The table lists surface energy, electron affinity and ionisation energy for 7 films with (11-20) faces that contain sulfur, calculated with PBE in GPAW.

```
crystal          crystal structure   film  surface energy (J/m²)  electron affinity (eV)  ionisation energy (eV)
Hg3TeSeS(11-20)               P3m1  4.5 Å                  0.069                     4.1                   5.372
Sn2SeS(11-20)                 R-3m  8.4 Å                  0.132                     3.7                   4.609
Hg2SeS(11-20)                 P3m1  6.5 Å                  0.137                     4.5                   5.730
Cd2TeS(11-20)                  R3m  8.9 Å                  0.183                     4.2                   5.563
Ba2SO(11-20)                  P3m1  4.6 Å                  0.225                     1.7                   3.783
CdHgSeS(11-20)                 R3m  6.5 Å                  0.250                     4.4                   5.622
Al2CS(11-20)                   R3m  5.2 Å                  1.297                     4.3                   4.409
```

The electron affinity ranges from 1.7 eV for Ba2SO(11-20) to 4.5 eV for Hg2SeS(11-20). Where the ionisation energy is higher, the electron affinity is usually larger too. The tendency does not hold for Hg3TeSeS(11-20) compared with Al2CS(11-20). With ionisation energy values of 5.372 eV and 4.409 eV, their electron affinities are 4.1 eV and 4.3 eV, so the electron affinity of Hg3TeSeS(11-20) is smaller. Separating the 3 crystals that contain mercury from the others gives mean electron affinities of 4.3 eV and 3.5 eV, respectively.